### Results for crystals that contain sulfur: volume per atom and band gap

I've put the volume per atom and band gap of 7 crystals that contain sulfur into the table below. The figures come from PBEsol calculations run in GPAW.

| crystal | volume per atom (Å³) | band gap (eV) |
|---|---|---|
| TaSO (Pmn2_1) | 15.3 | 0.00 |
| ZnGa2S4 (P-42m) | 20.4 | 1.96 |
| Al2GaAu3S6 (Cm) | 21.7 | 0.00 |
| InCd2CuS4 (I-42m) | 22.6 | 0.26 |
| Sn3TeSe4S (Cm) | 26.2 | 0.32 |
| Sn3TeSeS (Cm) | 26.8 | 0.00 |
| ZnCd2Te2S (I-4m2) | 28.6 | 0.61 |

Comparing band gap with volume per atom across these crystals, I find no recognisable pattern.